# A table of elastic constant C13 and estimated Vickers hardness for crystals that contain phosphorus

For 14 crystals that contain phosphorus, the elastic constant C13 and estimated Vickers hardness were computed with PET-OMAD-S in UPET 0.3.1, and the results appear in the table. The average atomic mass came from the formula alone, not from the calculations.

| crystal | mean atomic mass (u) | C13 (GPa) | estimated Vickers hardness (GPa) |
|---|---|---|---|
| AlInP2 (P-4m2) | 50.9 | 58 | 5.11 |
| Ga3InP4 (I-42m) | 56.0 | 58 | 5.85 |
| Ga3InSb3P (R3m) | 90.0 | 31 | 3.85 |
| Al4AsP3 (R3m) | 34.5 | 43 | 6.20 |
| AlIn2Sb2P (P3m1) | 88.5 | 29 | 3.65 |
| Al3GaAs3P (R3m) | 50.8 | 37 | 5.62 |
| Si2BP (I-42d) | 24.5 | 76 | 12.68 |
| AlIn5P6 (P-4m2) | 65.6 | 54 | 4.87 |
| InBSbP (R3m) | 69.6 | 38 | 6.43 |
| InB3P4 (I-42m) | 33.9 | 88 | 12.66 |
| AlGaIn2P4 (P3m1) | 56.3 | 39 | 5.23 |
| Al3Ga3Sb5P (P3m1) | 77.5 | 29 | 4.11 |
| Al5AsP4 (I-4) | 33.4 | 61 | 6.22 |
| In2AsP (P-4m2) | 83.9 | 47 | 4.22 |

Averaged over the 4 crystals that contain antimony, the elastic constant C13 came to 32 GPa. For the others it was 56 GPa. Broadly, the crystals with the higher elastic constants C13 were those with the lower mean atomic masses. The tendency did not hold for AlIn5P6 and Al3GaAs3P. Although AlIn5P6 had the higher elastic constant C13, 54 GPa against 37 GPa, its mean atomic mass was higher (65.6 u against 50.8 u). The comparison of Ga3InP4 with Al4AsP3 turned up a further case. The elastic constant C13 of Ga3InP4 was higher (58 GPa versus 43 GPa), and yet the mean atomic mass of Ga3InP4 was higher (56.0 u versus 34.5 u).